### The entropy at 298 K and transverse speed of sound of crystals with the zinc-blende structure

The calculations cover 16 crystals with the zinc-blende structure. They were run with PET-OMAD-S in UPET. The table collects the resulting entropy at 298 K and transverse speed of sound.

\begin{tabular}{lrr}
\hline
crystal & entropy at 298 K (J/(K·mol of atoms)) & transverse speed of sound (km/s) \\
\hline
BN & 3.6 & 9.789 \\
SiC & 8.7 & 7.316 \\
BP & 10.8 & 6.673 \\
TiN & 16.2 & 4.048 \\
BAs & 16.6 & 4.543 \\
SnC & 20.6 & 3.429 \\
BSb & 21.8 & 3.390 \\
TaC & 22.1 & 2.486 \\
InN & 23.1 & 2.740 \\
SiGe & 26.0 & 3.427 \\
MgS & 26.3 & 2.918 \\
ZnS & 29.5 & 2.811 \\
AlSb & 32.6 & 2.632 \\
BaO & 37.1 & 0.779 \\
GeSn & 39.7 & 2.118 \\
CuI & 44.9 & 1.594 \\
\hline
\end{tabular}

The highest transverse speed of sound in the table is that of BN. The lowest is that of BaO. Look at the transverse speed of sound and the entropy at 298 K side by side. Where the transverse speed of sound is higher, the entropy at 298 K is mostly lower. An exception appears with MgS and TaC. Of the two, MgS has the higher transverse speed of sound: 2.918 km/s versus 2.486 km/s. Its entropy at 298 K, however, is higher: 26.3 J/(K·mol of atoms) versus 22.1 J/(K·mol of atoms). In BN 9.789 km/s, BP 6.673 km/s, BAs 4.543 km/s, BSb 3.390 km/s, one element moves down its group. At each step the transverse speed of sound decreases.